## Effective electron mass and band gap for a set of crystals that contain magnesium

Calculated with optB88-vdW in CP2K 2026.2, the effective electron mass and band gap of 6 crystals that contain magnesium are summarized in the following table. Each structure had been relaxed with PBE before the present calculations. The mean atomic mass is not a calculated quantity but follows directly from the chemical formula.

```
crystal	mean atomic mass (u)	electron mass (mₑ)	band gap (eV)
Mg3ZnSi4N8 (P1)	23	0.349	3.671
MgZn3Si4N8 (P1)	28	0.342	3.361
MgZn5O6 (P31m)	37	0.185	1.119
LuMgAlC2 (P-4m2)	50	0.285	0.447
MgCdTe2 (P3m1)	98	0.093	0.903
Mg2Pb3Se5 (I4/mmm)	107	0.202	0.696
```

The effective electron mass ranges from 0.093 mₑ for MgCdTe2 to 0.349 mₑ for Mg3ZnSi4N8. There is a clear tendency for the effective electron mass to be smaller in crystals whose mean atomic mass is higher. For LuMgAlC2 and MgZn5O6, the trend does not hold: the mean atomic mass is 50 u for LuMgAlC2 and 37 u for MgZn5O6, whereas the effective electron mass is 0.285 mₑ and 0.185 mₑ, respectively, so the effective electron mass of LuMgAlC2 is larger. A mean effective electron mass of 0.292 mₑ is found for the 3 crystals that contain zinc, and one of 0.193 mₑ for all others.